# Minimum direct gap and effective electron mass for a set of crystals that contain germanium

For this exercise we took 10 crystals that contain germanium and calculated their minimum direct gap and effective electron mass with PBE, using CP2K. The results are in the table. We did not relax the structures in this step. They had already been relaxed with r2SCAN. Unlike the other columns, the mean atomic mass needed no calculation. We worked it out from the formula.

| crystal | mean atomic mass (u) | minimum direct gap (eV) | electron mass (mₑ) |
|---|---|---|---|
| Mg2TiGeO6 (Cc) | 26.51 | 3.85 | 0.545 |
| GeO2 (P6_222) | 34.88 | 3.41 | 0.386 |
| GeO2 (Fd-3m) | 34.88 | 2.90 | 0.330 |
| SiGeSnO6 (Cc) | 35.05 | 2.81 | 0.394 |
| Y2SiGeO7 (Cm) | 35.50 | 4.57 | 0.484 |
| Ge3N2O3 (Cmc2_1) | 36.74 | 1.30 | 0.206 |
| ZrGeO4 (P-4m2) | 37.98 | 1.11 | 0.261 |
| SiGeSn2O8 (Pmmm) | 38.84 | 1.21 | 0.211 |
| Zr3GeO8 (Pmmm) | 39.52 | 1.29 | 0.355 |
| Mg2HfGeO6 (R3) | 39.57 | 4.12 | 0.454 |

As a rule, a larger minimum direct gap went along with a larger effective electron mass in this table. The rule was a tendency, and it had exceptions. The trend did not hold for every pair. Ge3N2O3 had the larger minimum direct gap (1.30 eV against 1.11 eV), yet its effective electron mass (0.206 mₑ) was smaller than that of ZrGeO4 (0.261 mₑ).

Calculations like these did not tell us whether all of these crystals can actually be made. Some of them exist only on paper.